Table of maximum atomic spin moment and gap between filled and empty levels for titanium-doped crystals

The table lists maximum atomic spin moment and gap between filled and empty levels for 12 titanium-doped crystals, calculated with HSE06 in the unnamed plane-wave code. Before the property calculations, each structure was relaxed with r2SCAN.

```
crystal     crystal structure                      defect  max. spin moment of an atom (μB)  gap between filled and empty levels (eV)
CaWO4                  I4_1/a  Ti-doped, cell of 24 atoms                             0.758                                      1.54
Nb2Cu3O8                  P-1  Ti-doped, cell of 26 atoms                             0.763                                      1.54
GaCuSe2                 I-42d  Ti-doped, cell of 32 atoms                             0.881                                      1.50
AlGa2InAs4              P-4m2  Ti-doped, cell of 32 atoms                             0.820                                      1.39
InCd2AgS4               I-42m  Ti-doped, cell of 40 atoms                             0.836                                      1.29
GaAlSb2                 I-42d  Ti-doped, cell of 40 atoms                             1.005                                      1.26
GaIn3P4                    Cm  Ti-doped, cell of 32 atoms                             0.753                                      1.24
MgInAg2F7                Imma  Ti-doped, cell of 44 atoms                             0.772                                      0.92
BiFeO3                    R3c  Ti-doped, cell of 30 atoms                             3.992                                      0.48
YVO4                   I4_1/a  Ti-doped, cell of 24 atoms                             0.342                                      0.21
LuGaO3                 P6_3cm  Ti-doped, cell of 30 atoms                             0.737                                      0.00
BaSi2                    Pnma  Ti-doped, cell of 24 atoms                             1.271                                      0.00
```

Here the gap between filled and empty levels gives no clear indication of the maximum atomic spin moment.